Substitution energy, distance to the site's neighbours and change in volume per atom across cadmium-doped crystals

The numbers below are calculated, not measured: substitution energy, distance to the site's neighbours and change in volume per atom for 9 cadmium-doped crystals, obtained with LDA in VASP.

| crystal | crystal structure | defect | substitution energy (eV) | mean distance to neighbours (Å) | change in volume (%) |
|---|---|---|---|---|---|
| GaInAs2 | P3m1 | Cd-doped, cell of 32 atoms | 0.590 | 2.55 | −0.615 |
| GaIn3N4 | Pm | Cd-doped, cell of 32 atoms | 3.072 | 2.23 | 1.982 |
| Ag3Bi | Cu3Au type | Cd-doped, cell of 32 atoms | −0.618 | 2.91 | −1.505 |
| TiAlRu2 | Heusler | Cd-doped, cell of 32 atoms | 2.914 | 2.67 | 1.230 |
| In | I4/mmm | Cd-doped, cell of 27 atoms | 0.136 | 3.24 | −0.568 |
| AlCu6Ir | R-3m | Cd-doped, cell of 32 atoms | 1.063 | 2.55 | 1.303 |
| Li | hcp | Cd-doped, cell of 48 atoms | −0.814 | 2.91 | −1.467 |
| Ga3InO6 | R3 | Cd-doped, cell of 40 atoms | 4.119 | 2.21 | 2.545 |
| AlIn3O6 | R3 | Cd-doped, cell of 40 atoms | 3.057 | 2.25 | 0.595 |

The change in volume per atom ranges from −1.505 % for Cd-doped Ag3Bi up to 2.545 % for Cd-doped Ga3InO6. Looking down the columns, crystals with a larger change in volume per atom usually also show a higher substitution energy. Cd-doped AlCu6Ir and Cd-doped AlIn3O6 go against the trend. The change in volume per atom is larger for Cd-doped AlCu6Ir (1.303 % versus 0.595 %), but the substitution energy of Cd-doped AlCu6Ir (1.063 eV) is lower than that of Cd-doped AlIn3O6 (3.057 eV). Note on conventions: neutral defects only, and energies relative to the pure elements as the source or sink of atoms.